For 10 crystals that contain potassium, the table lists volume per atom, band gap and density. These are calculated values, obtained with PBE in CP2K. Unlike the other values, the mean atomic mass does not depend on the calculations, only on the formula.

| crystal | structure | mean atomic mass (u) | volume per atom (Å³) | band gap (eV) | density (g/cm³) |
|---|---|---|---|---|---|
| CsK3Hg4Sb4 | P2/m | 128.30 | 38.438 | 0.000 | 5.543 |
| KTlI2 | P-3m1 | 124.32 | 46.122 | 2.959 | 4.476 |
| KI | rock salt | 83.00 | 45.825 | 3.731 | 3.008 |
| CsKPtC2 | P3m1 | 78.22 | 27.960 | 1.113 | 4.646 |
| KSn2BiO6 | Amm2 | 58.15 | 14.525 | 0.579 | 6.647 |
| KLaCl4 | R-3m | 53.30 | 31.250 | 4.706 | 2.832 |
| K2ReCl6 | Fm-3m | 53.01 | 28.326 | 1.129 | 3.108 |
| KLaSn2O6 | Amm2 | 51.14 | 14.144 | 0.730 | 6.004 |
| KNaLi2Se2 | P4mm | 38.98 | 22.868 | 2.130 | 2.831 |
| KLaTi2O6 | I-42m | 36.97 | 12.160 | 1.830 | 5.049 |

In most cases a higher mean atomic mass goes with a larger volume per atom, although there are exceptions. There are exceptions, such as CsKPtC2 compared with KLaCl4. The mean atomic mass is higher for CsKPtC2, at 78.22 u rather than 53.30 u, and yet the volume per atom is smaller, at 27.960 Å³ rather than 31.250 Å³. Split the table into the 3 crystals that contain oxygen and the rest, and the mean volume per atom is 13.610 Å³ in the first group and 34.398 Å³ in the second.